# Single layers that contain tellurium: minimum direct gap, ionisation energy, mean nearest-neighbour distance and electron affinity

Using CP2K with PBE+D4, the minimum direct gap, ionisation energy, mean nearest-neighbour distance and electron affinity were calculated for 8 single layers that contain tellurium, and the results are collected below.

```json
[
  {"crystal": "InTe", "minimum direct gap (eV)": 1.637, "ionisation energy (eV)": 5.075, "mean nearest-neighbour distance (Å)": 2.8241, "electron affinity (eV)": 3.478},
  {"crystal": "Bi2TeSe2", "minimum direct gap (eV)": 1.277, "ionisation energy (eV)": 5.547, "mean nearest-neighbour distance (Å)": 2.9411, "electron affinity (eV)": 4.670},
  {"crystal": "Bi2Te3", "minimum direct gap (eV)": 1.270, "ionisation energy (eV)": 5.383, "mean nearest-neighbour distance (Å)": 3.1046, "electron affinity (eV)": 4.361},
  {"crystal": "As2Te2Se", "minimum direct gap (eV)": 1.188, "ionisation energy (eV)": 4.868, "mean nearest-neighbour distance (Å)": 2.6516, "electron affinity (eV)": 3.920},
  {"crystal": "Bi3SbTe6", "minimum direct gap (eV)": 1.178, "ionisation energy (eV)": 5.255, "mean nearest-neighbour distance (Å)": 3.0691, "electron affinity (eV)": 4.337},
  {"crystal": "Bi4Te2Se3S", "minimum direct gap (eV)": 1.116, "ionisation energy (eV)": 5.362, "mean nearest-neighbour distance (Å)": 2.9364, "electron affinity (eV)": 4.538},
  {"crystal": "BiSbTe3", "minimum direct gap (eV)": 0.974, "ionisation energy (eV)": 4.349, "mean nearest-neighbour distance (Å)": 3.0558, "electron affinity (eV)": 3.540},
  {"crystal": "Bi2As2Te2SeS3", "minimum direct gap (eV)": 0.811, "ionisation energy (eV)": 4.992, "mean nearest-neighbour distance (Å)": 2.6951, "electron affinity (eV)": 4.531}
]
```

A higher ionisation energy is, for the most part, accompanied by a larger electron affinity. The tendency does not hold for InTe compared with As2Te2Se. Although the ionisation energy of InTe is higher, 5.075 eV as opposed to 4.868 eV, its electron affinity of 3.478 eV is smaller than the 3.920 eV of As2Te2Se. A further exception concerns Bi3SbTe6 and Bi2As2Te2SeS3. Bi3SbTe6 has the higher ionisation energy (5.255 eV against 4.992 eV), yet its electron affinity (4.337 eV) is smaller than that of Bi2As2Te2SeS3 (4.531 eV). In terms of ionisation energy, Bi2TeSe2 (5.547 eV) and BiSbTe3 (4.349 eV) mark the two ends of the range.